Comparison of density and mean nearest-neighbour distance across crystals that contain hydrogen

For 11 crystals that contain hydrogen, the density and mean nearest-neighbour distance were calculated with SevenNet-l3i5+D3(BJ) in SevenNet. The results follow.

```json
[
  {"crystal": "NaAgHI", "structure": "P4mm", "density (g/cm³)": 4.6, "mean nearest-neighbour distance (Å)": 2.5822},
  {"crystal": "EuH2", "structure": "Pnma", "density (g/cm³)": 6.6, "mean nearest-neighbour distance (Å)": 2.3707},
  {"crystal": "CeCuGeH", "structure": "P-3m1", "density (g/cm³)": 7.5, "mean nearest-neighbour distance (Å)": 2.1324},
  {"crystal": "CuHClF", "structure": "R3m", "density (g/cm³)": 2.8, "mean nearest-neighbour distance (Å)": 1.5560},
  {"crystal": "Mg3H4O5", "structure": "P-3m1", "density (g/cm³)": 2.6, "mean nearest-neighbour distance (Å)": 1.3453},
  {"crystal": "H3C4S2NO", "structure": "P-1", "density (g/cm³)": 1.8, "mean nearest-neighbour distance (Å)": 1.3028},
  {"crystal": "CdH2O2", "structure": "P-3m1", "density (g/cm³)": 4.8, "mean nearest-neighbour distance (Å)": 1.2472},
  {"crystal": "H6SeC8", "structure": "P2_1", "density (g/cm³)": 1.9, "mean nearest-neighbour distance (Å)": 1.2178},
  {"crystal": "CdH6C2", "structure": "P2_1/c", "density (g/cm³)": 2.4, "mean nearest-neighbour distance (Å)": 1.2122},
  {"crystal": "MgH2O2", "structure": "P-3m1", "density (g/cm³)": 2.4, "mean nearest-neighbour distance (Å)": 1.1974},
  {"crystal": "H8C9S", "structure": "P2_1/c", "density (g/cm³)": 1.4, "mean nearest-neighbour distance (Å)": 1.1972}
]
```

CeCuGeH shows the highest density of the set, 7.5 g/cm³, and H8C9S the lowest, 1.4 g/cm³. A larger mean nearest-neighbour distance generally goes with a higher density. The trend does not hold for H3C4S2NO against CdH6C2. Although H3C4S2NO has a larger mean nearest-neighbour distance, 1.3028 Å compared with 1.2122 Å, its density of 1.8 g/cm³ is lower than the 2.4 g/cm³ of CdH6C2. The same holds for NaAgHI relative to CeCuGeH. At 2.5822 Å, its mean nearest-neighbour distance is larger than the 2.1324 Å of CeCuGeH, yet its density, 4.6 g/cm³, is lower than the 7.5 g/cm³ of CeCuGeH.